This table covers 10 point defects in crystals that contain hafnium. The density of states near the Fermi level, change in volume per atom and distance to the site's neighbours shown for each were computed with PBEsol, and the runs were done in Quantum ESPRESSO 7.5.

| crystal | crystal structure | defect | DOS within 0.4 eV of the Fermi level (states/eV per atom) | change in volume (%) | mean distance to neighbours (Å) |
|---|---|---|---|---|---|
| HfTiN | Cmmm | 25% Pb | 0.5 | 2.86 | 2.52 |
| Hf4N3 | I4/mmm | 25% Bi | 0.5 | 10.63 | 2.51 |
| HfTaC2 | P4/mmm | F-doped, cell of 32 atoms | 0.3 | 1.25 | 2.45 |
| HfTi2CN2 | Immm | 10% Bi | 0.3 | 4.52 | 2.35 |
| Zr3Hf3N4 | Cm | 12.5% O | 0.5 | 0.12 | 2.31 |
| Hf2Ta2NbC5 | R-3m | 20% B | 0.3 | 1.70 | 2.27 |
| Hf5C2N3 | C2/m | 6.67% W | 0.2 | −1.06 | 2.27 |
| Hf2NbVC4 | Pmmm | 12.5% N | 0.3 | −0.41 | 2.26 |
| HfTiBN | R3m | 14.3% C | 0.3 | 0.44 | 2.23 |
| HfMoN2 | P-6m2 | 11.1% V | 0.5 | −0.68 | 2.13 |

If you sort the crystals by change in volume per atom, the distance to the site's neighbours mostly increases along with it, though a few crystals break the pattern. One exception is HfTiBN with 14.3% C, with a change in volume per atom of 0.44 % and a distance to the site's neighbours of 2.23 Å, compared with Hf5C2N3 with 6.67% W, with a change in volume per atom of −1.06 % and a distance to the site's neighbours of 2.27 Å. Its change in volume per atom is larger, but its distance to the site's neighbours is smaller. In this table, HfTiN with 25% Pb has the largest distance to the site's neighbours, at 2.52 Å, and HfMoN2 with 11.1% V the smallest, at 2.13 Å.